## Table of substitution energy, distance to the site's neighbours and change in volume per atom for copper-doped crystals

Calculations with PET-MAD-S 1.6, run in UPET, provide the substitution energy, distance to the site's neighbours and change in volume per atom of the 14 copper-doped crystals below.

| crystal | crystal structure | defect | substitution energy (eV) | mean distance to neighbours (Å) | change in volume (%) |
|---|---|---|---|---|---|
| NaAlGe | P4/nmm | Cu-doped, cell of 24 atoms | 1.09 | 2.41 | 0.014 |
| GaSb | zinc blende | Cu-doped, cell of 32 atoms | 1.06 | 2.53 | −1.146 |
| Ta2Al5Ag | P4/mmm | Cu-doped, cell of 32 atoms | −0.86 | 2.78 | −1.305 |
| LiHg3 | P6_3/mmc | Cu-doped, +1.2% biaxial strain in the (0001) plane, cell of 24 atoms | 1.71 | 3.07 | −2.034 |
| LiAl | Fd-3m | Cu-doped, cell of 32 atoms | 0.67 | 2.66 | −0.656 |
| TiAu | P4/nmm | Cu-doped, cell of 32 atoms | 0.72 | 2.95 | −0.891 |
| ZnCd3S4 | P-43m | Cu-doped, cell of 32 atoms | 1.50 | 2.32 | −2.035 |
| VIr3 | I4/mmm | Cu-doped, cell of 32 atoms | 0.62 | 2.70 | −0.421 |
| Zr3Au | Pm-3n | Cu-doped, cell of 32 atoms | 1.47 | 3.06 | −0.487 |
| Zn4Cd2SeS5 | P3m1 | Cu-doped, cell of 36 atoms | 0.97 | 2.34 | −2.033 |
| AgAu7 | Fm-3m | Cu-doped, cell of 32 atoms | 0.09 | 2.87 | −1.006 |
| AuPd | P4/nmm | Cu-doped, cell of 32 atoms | −0.15 | 2.78 | −0.575 |
| ThAl2Au2 | P4/nmm | Cu-doped, cell of 30 atoms | 0.89 | 2.48 | −0.763 |
| AlB2 | P6/mmm | Cu-doped, cell of 24 atoms | 0.90 | 2.38 | −0.202 |

Knowing the change in volume per atom of a crystal here says little about its substitution energy. The table places Cu-doped LiHg3 at the top in substitution energy with 1.71 eV and Cu-doped Ta2Al5Ag at the bottom with −0.86 eV. The defects considered are neutral. Their energies take the pure elements as the reservoir for exchanged atoms.